Table of mean nearest-neighbour distance, shear modulus and minimum optical phonon frequency for crystals that contain arsenic

The table lists the mean nearest-neighbour distance, shear modulus and minimum optical phonon frequency of 9 crystals that contain arsenic, calculated with PET-MAD-S 1.6 in UPET 0.3.1.

```
crystal,structure,mean nearest-neighbour distance (Å),shear modulus (GPa),min. optical phonon at Γ (cm⁻¹)
Ga2In2AsN3,Pmm2,2.11,56.2,88
Y2Al3As2,C2/m,2.73,45.5,86
Al3B2AsP4,R3m,2.17,63.1,69
Al4SbAsP2,R3m,2.43,38.1,54
Cs2AgAsCl6,Fm-3m,2.77,13.5,53
AlInBiAs,Pmm2,2.61,25.0,52
Al2Ga2SbAs3,R3m,2.48,36.9,49
In5As2P3,R3m,2.58,27.3,34
Mg2Cu2AsP,P-6m2,2.49,17.7,-45
```

A higher minimum optical phonon frequency mostly goes with a higher shear modulus. The tendency does not hold for Cs2AgAsCl6 compared with In5As2P3. With minimum optical phonon frequency values of 53 cm⁻¹ and 34 cm⁻¹, their shear moduli are 13.5 GPa and 27.3 GPa, so the shear modulus of Cs2AgAsCl6 is lower. The phonon frequencies are tabulated with imaginary values shown as negative. Any such value implies that the structure, in this form, is not stable.